Calculations with VASP at the r2SCAN level supply the formation energy and maximum zone-centre phonon frequency without LO shift of the 11 crystals with the rock-salt structure that contain tellurium assembled in the table.

\begin{tabular}{lrr}
\hline
crystal & formation energy (eV/atom) & max. phonon at Γ, no LO shift (cm⁻¹) \\
\hline
PbTe & -0.5209 & 29.78 \\
CdTe & -0.3942 & 70.75 \\
InTe & -0.3938 & 82.30 \\
BaTe & -2.1212 & 93.89 \\
EuTe & -1.9851 & 112.39 \\
SrTe & -2.0418 & 116.83 \\
PdTe & -0.2947 & 138.89 \\
MgTe & -0.9830 & 145.01 \\
CaTe & -1.9140 & 159.89 \\
YTe & -1.5335 & 169.48 \\
ScTe & -1.2740 & 198.85 \\
\hline
\end{tabular}

The maximum zone-centre phonon frequency without LO shift spans the range from 29.78 cm⁻¹ for PbTe to 198.85 cm⁻¹ for ScTe. No consistent connection between the maximum zone-centre phonon frequency without LO shift and the formation energy emerges from these data. No monotonic trend in the maximum zone-centre phonon frequency without LO shift appears along MgTe 145.01 cm⁻¹, CaTe 159.89 cm⁻¹, SrTe 116.83 cm⁻¹, BaTe 93.89 cm⁻¹, a series in which only one element moves down its group.